The table covers 14 bismuth-doped crystals. Their density of states near the Fermi level, distance to the site's neighbours and substitution energy were not measured but calculated, using PBEsol as implemented in GPAW.

```
crystal     crystal structure                      defect  DOS within 0.4 eV of the Fermi level (states/eV per atom)  mean distance to neighbours (Å)  substitution energy (eV)
TaNbC2                  P-6m2  Bi-doped, cell of 32 atoms                                                      0.326                           2.3150                      6.22
Si2GeC                   P3m1  Bi-doped, cell of 36 atoms                                                      0.295                           2.5707                      2.39
Nb2AsC               P6_3/mmc  Bi-doped, cell of 32 atoms                                                      0.373                           2.7976                      2.27
Si3Ge2SnC2                R3m  Bi-doped, cell of 32 atoms                                                      0.193                           2.3329                      1.86
Si5Ge2C3                   Cm  Bi-doped, cell of 30 atoms                                                      0.152                           2.3281                      1.71
SnGeSiC                  P3m1  Bi-doped, cell of 36 atoms                                                      0.132                           2.4596                      1.34
In2TeC                    R3m  Bi-doped, cell of 28 atoms                                                      0.132                           2.8761                      1.14
SiGe2Sn                   R3m  Bi-doped, cell of 32 atoms                                                      0.175                           2.7588                      0.83
SiGeSn                   P3m1  Bi-doped, cell of 24 atoms                                                      0.139                           2.8088                      0.73
SrAlSi                  P-6m2  Bi-doped, cell of 24 atoms                                                      0.423                           2.6942                      0.58
CdCuGe                   Ima2  Bi-doped, cell of 24 atoms                                                      0.350                           2.8159                      0.22
SiGe2Pb                   R3m  Bi-doped, cell of 28 atoms                                                      0.197                           2.7224                      0.14
YZrHCl                    R3m  Bi-doped, cell of 28 atoms                                                      0.664                           3.0140                     −1.12
Li3Zn                   Fm-3m  Bi-doped, cell of 32 atoms                                                      0.401                           2.8425                     −1.75
```

Bi-doped TaNbC2 came out with the highest substitution energy (6.22 eV), while Bi-doped Li3Zn had the lowest (−1.75 eV). In most pairs of crystals, the one with the higher substitution energy had the smaller distance to the site's neighbours. Not every pair followed it. Bi-doped In2TeC had a higher substitution energy than Bi-doped SiGe2Pb (1.14 eV against 0.14 eV), but a distance to the site's neighbours of 2.8761 Å, which was larger than the 2.7224 Å of Bi-doped SiGe2Pb. The 7 crystals that contain carbon had a mean substitution energy of 2.42 eV, the others one of −0.05 eV. Defect energies were computed for neutral defects, with atoms exchanged with the pure elements.